### Computed work function and surface energy of films with (001) faces

Here 10 films with (001) faces are listed with work function and surface energy. These values were calculated in CP2K 2026.2 with LDA.

```
crystal         crystal structure    film  work function (eV)  surface energy (J/m²)
NiB(001)                     Cmcm   7.4 Å                 5.4                    3.1
VSi2(001)                    Fddd   6.2 Å                 4.6                    2.5
CoSi(001)                   P2_13   8.8 Å                 4.8                    2.4
ZrN(001)                rock salt  13.7 Å                 2.7                    1.8
TiN(001)                rock salt  10.6 Å                 3.2                    1.8
CoGe(001)                   P2_13   9.3 Å                 4.5                    1.7
Al(001)                       fcc  10.0 Å                 4.4                    1.1
Ni3Sn2Bi2(001)               C2/m  10.4 Å                 4.4                    0.8
MnSe(001)               rock salt   5.1 Å                 4.4                    0.5
CuSe2(001)                   Pa-3   6.0 Å                 5.3                    0.4
```

The work function is largest for NiB(001) (5.4 eV). It is smallest for ZrN(001) (2.7 eV). In this table the surface energy and the work function show no clear relation.